## Computed density, elastic constant C44, shear modulus and elastic constant C33 of crystals that contain copper

What follows is a table of 17 crystals that contain copper with their density, elastic constant C44, shear modulus and elastic constant C33. None of the values is measured. All were calculated at the PET-OMat-S level using UPET.

```
crystal             density (g/cm³)  C44 (GPa)  shear modulus (GPa)  C33 (GPa)
Co3Cu2Pt2 (I4/mmm)           13.036      108.6                 81.3        224
AlCuIr (P3m1)                11.288       51.8                 63.7        304
Cu6Pt (R-3m)                 10.879       47.0                 57.1        247
NiCuRu2 (R3m)                10.510       85.6                 99.8        358
AlFeCu3Pd3 (P-4m2)            9.096       71.5                 53.3        194
Co9Cu5 (P3m1)                 8.997       55.5                 71.5        304
Ni2Cu3Ag3 (P-6m2)             8.914       20.4                 23.6        207
In4NiCu7 (P-3m1)              8.902       16.1                 18.8        172
In4CuAu (P4/mmm)              8.570       23.6                 22.5         83
In4CuPd (I422)                8.460        9.1                 13.1         85
Zn5NiCu4 (P4/mmm)             8.322       78.2                 38.9        129
In3CoCu (P3m1)                8.300       40.1                 38.4        177
AlCu2Mo (P4/mmm)              7.786      132.1                 73.0        184
CdCuO2 (P-4m2)                6.964       18.3                 30.1         82
CrAlInCu (P4mm)               6.938       60.9                 48.1        128
CoCuSi4 (R-3m)                4.758       41.9                 38.0        179
TiAl2Cu (R3m)                 4.484       43.5                 37.8        246
```

Of all the crystals listed, NiCuRu2 has the highest shear modulus (99.8 GPa) and In4CuPd the lowest (13.1 GPa). As a rule, though not a strict one, the crystals with a higher elastic constant C44 are also those with a higher shear modulus. One exception is Zn5NiCu4 compared with AlCuIr. Although the elastic constant C44 of Zn5NiCu4 is higher, at 78.2 GPa against 51.8 GPa, its shear modulus of 38.9 GPa is lower than the 63.7 GPa of AlCuIr. Averaged over the 5 crystals that contain indium, the shear modulus comes to 28.2 GPa. For the remaining crystals the mean is 55.7 GPa.